# Results for crystals of space group R-3c (elastic constant C33 and longitudinal speed of sound)

For this table I ran UPET with PET-OMAD-S on 12 crystals of space group R-3c and took their elastic constant C33 and longitudinal speed of sound from the output.

```
crystal  C33 (GPa)  longitudinal speed of sound (km/s)
Al2O3          443                                10.6
Al2S3          174                                 7.6
NbAl5          234                                 7.3
Ga2O3          324                                 7.2
AlH3            83                                 6.5
AlF3           159                                 6.1
LiNO3           74                                 5.9
Ga2S3          147                                 5.4
In2S3          108                                 4.7
GaF3           125                                 4.6
LuBS3           69                                 4.5
LuBSe3          61                                 3.8
```

Where the longitudinal speed of sound is higher, the elastic constant C33 is mostly higher as well. Compare AlH3 with Ga2S3. The longitudinal speed of sound of AlH3 is 6.5 km/s, that of Ga2S3 5.4 km/s, but the elastic constant C33 of AlH3, 83 GPa, is lower than that of Ga2S3, 147 GPa. For the series Al2S3 7.6 km/s, Ga2S3 5.4 km/s, In2S3 4.7 km/s, the longitudinal speed of sound decreases at each step down the group. Of all the crystals here, Al2O3 has the highest longitudinal speed of sound, 10.6 km/s, and LuBSe3 the lowest longitudinal speed of sound, 3.8 km/s.